# Values of formation energy, volume per atom, elastic constant C13 and density for crystals of space group P-3m1

Each row of the table is one of 10 crystals of space group P-3m1. The columns hold formation energy, volume per atom, elastic constant C13 and density, and these were computed in UPET with PET-OMat-S.

| crystal | formation energy (eV/atom) | volume per atom (Å³) | C13 (GPa) | density (g/cm³) |
|---|---|---|---|---|
| Ni2RuSi6 | −0.347 | 13.97 | 126 | 5.11 |
| Ta4V6SiSn | −0.194 | 15.50 | 143 | 10.50 |
| Ba4HgSnS6 | −1.408 | 30.00 | 33 | 4.89 |
| LaAl2Ga2 | −0.308 | 23.26 | 39 | 4.74 |
| YZn2Si2 | −0.300 | 19.53 | 54 | 4.69 |
| TiCrSe2 | −0.683 | 17.94 | 51 | 5.96 |
| Co2IrSi6 | −0.446 | 13.81 | 123 | 6.40 |
| AlIn2Sb3 | 0.049 | 27.38 | 44 | 6.29 |
| NaLi2LaBi2 | −0.686 | 26.29 | 17 | 6.25 |
| ZrNbC2 | −0.727 | 12.19 | 150 | 7.09 |

The elastic constant C13 is highest for ZrNbC2 (150 GPa) and lowest for NaLi2LaBi2 (17 GPa). For most crystals here, the elastic constant C13 and the volume per atom change in opposite directions. A higher elastic constant C13 usually comes with a smaller volume per atom. Ta4V6SiSn and Co2IrSi6 go against this tendency. Ta4V6SiSn has the higher elastic constant C13 of the two (143 GPa and 123 GPa), but its volume per atom of 15.50 Å³ is larger than that of Co2IrSi6, which is 13.81 Å³. The 4 crystals that contain silicon have a mean elastic constant C13 of 112 GPa. For the rest, the mean is 56 GPa.